**A table of longitudinal speed of sound, Young's modulus and density for crystals that contain vanadium**

We calculated the longitudinal speed of sound, Young's modulus and density of 14 crystals that contain vanadium with PBEsol, using the unnamed plane-wave code, and collected the results in the table below.

| crystal | longitudinal speed of sound (km/s) | Young's modulus (GPa) | density (g/cm³) |
|---|---|---|---|
| Li3VS4 (P-43m) | 3.562 | 16 | 1.627 |
| VWO4 (Pmn2_1) | 4.873 | 140 | 7.408 |
| Ca3VSe4 (Pm-3m) | 4.967 | 92 | 4.342 |
| VPdPt (Pmmm) | 5.368 | 294 | 13.937 |
| VFeSb (half-Heusler) | 5.712 | 172 | 8.108 |
| V2Zn3Al3 (C222) | 6.086 | 167 | 5.599 |
| V7Cu (I4/mmm) | 6.238 | 147 | 6.830 |
| TiVO4 (Pmn2_1) | 6.337 | 142 | 4.146 |
| Ti7VC4 (R3m) | 7.148 | 183 | 4.722 |
| VMoSi2Ge2 (Aem2) | 7.294 | 342 | 7.022 |
| Ta2NbVN4 (Pmm2) | 7.653 | 595 | 11.512 |
| HfV3N4 (P4/mmm) | 7.698 | 406 | 8.584 |
| V2ZnAl5 (Cmmm) | 7.704 | 236 | 4.379 |
| HfV3C4 (Pm-3m) | 8.313 | 496 | 8.152 |

By density, VPdPt comes out on top with 13.937 g/cm³ and Li3VS4 at the bottom with 1.627 g/cm³. Crystals with a higher density tend to have a higher Young's modulus as well.

The tendency does not hold for VWO4 and V2ZnAl5. With 7.408 g/cm³, VWO4 has a higher density than V2ZnAl5 (4.379 g/cm³), while its Young's modulus, 140 GPa, is lower than that of V2ZnAl5 (236 GPa). Another exception is VPdPt compared with HfV3C4. Its density is higher, 13.937 g/cm³ against 8.152 g/cm³. Its Young's modulus, at 294 GPa, is nonetheless lower than that of HfV3C4, at 496 GPa. Compare VFeSb and HfV3C4. Their density is nearly equal, 8.108 g/cm³ and 8.152 g/cm³, while their Young's modulus clearly differs, 172 GPa and 496 GPa.